Listed here are 16 crystals of the NiAs type with their density and lattice parameter c, calculated at the PET-MAD-S 1.6 level using UPET 0.3.1.

| crystal | density (g/cm³) | c (Å) |
|---|---|---|
| PbTe | 7.837 | 7.861 |
| CrP | 5.707 | 5.984 |
| ZnS | 4.933 | 5.916 |
| InBi | 8.588 | 7.196 |
| PdBi | 11.566 | 5.683 |
| YTe | 6.039 | 7.554 |
| WP | 12.290 | 6.404 |
| NiS | 5.729 | 5.289 |
| RhBi | 12.219 | 5.675 |
| AlAs | 4.645 | 5.998 |
| MgTe | 4.792 | 6.883 |
| VC | 5.715 | 5.296 |
| PdS | 7.028 | 5.790 |
| ZnAu | 11.896 | 5.563 |
| PdSb | 9.106 | 5.663 |
| GaAs | 6.259 | 6.384 |

At 12.290 g/cm³, the density of WP is the highest in the set. The lowest density belongs to AlAs, with 4.645 g/cm³. Sorting the crystals by lattice parameter c does not bring their densities into any recognizable pattern. Taking the 3 crystals that contain bismuth as a group, I obtain a mean density of 10.791 g/cm³, against 7.075 g/cm³ for all other entries. WP and GaAs have nearly the same lattice parameter c (6.404 Å and 6.384 Å), yet their densities differ clearly: 12.290 g/cm³ against 6.259 g/cm³.